**Table of change in volume per atom and distance to the site's neighbours for point defects in crystals that contain selenium**

The table lists the change in volume per atom and distance to the site's neighbours of 18 point defects in crystals that contain selenium. All values were calculated with PET-OMat-S+D3(BJ) in UPET.

| crystal | crystal structure | defect | change in volume (%) | mean distance to neighbours (Å) |
|---|---|---|---|---|
| W3MoSe3S5 | Cm | As-doped, cell of 24 atoms | -0.6 | 2.566 |
| GaIn3Se4 | P3m1 | S-doped, cell of 32 atoms | -0.6 | 2.546 |
| SnSeS | P2_1/m | 12.5% Al | -2.6 | 2.532 |
| BiSbTe2Se | Pm | 25% P | -7.2 | 2.716 |
| WMoTeSe3 | P3m1 | V-doped, cell of 24 atoms | -1.0 | 2.493 |
| InSe | R3m | As-doped, cell of 28 atoms | -0.2 | 2.617 |
| Se2S7 | P1 | 25% As | -0.7 | 2.275 |
| BiSbTeSe2 | R3m | 14.3% Ti | -1.5 | 2.717 |
| Ga3InTe2Se2 | P3m1 | P-doped, cell of 32 atoms | -1.4 | 2.395 |
| MoSe2 | P6_3/mmc | 25% Nb, +3% biaxial strain in the (0001) plane | -0.1 | 2.590 |
| PtSnSe2S2 | P3m1 | Ga-doped, cell of 24 atoms | -2.5 | 2.556 |
| TiSnSeS3 | P3m1 | Te-doped, cell of 24 atoms | 2.3 | 2.792 |
| ZrHf4Se10 | P-3m1 | 10% Sb | 0.3 | 3.017 |
| Sn2Se3S | Pc | 25% Sb | -0.9 | 2.726 |
| Se | P3_221 | 3.7% Te | 0.9 | 2.624 |
| ZrHfSeS3 | P3m1 | As-doped, cell of 24 atoms | 0.1 | 2.685 |
| Ga2In2Se3S | P3m1 | 8.33% As | -0.6 | 2.449 |
| InBi3Se6 | Cm | Ge-doped, cell of 30 atoms | -2.0 | 2.884 |

Of all entries, Te-doped TiSnSeS3 has the largest change in volume per atom: 2.3 %. At the other end is BiSbTe2Se with 25% P, with -7.2 %. There is no clear link between the change in volume per atom and the distance to the site's neighbours in these data. Crystals that contain bismuth: 3 entries, mean change in volume per atom -3.6 %. All others: mean change in volume per atom -0.5 %.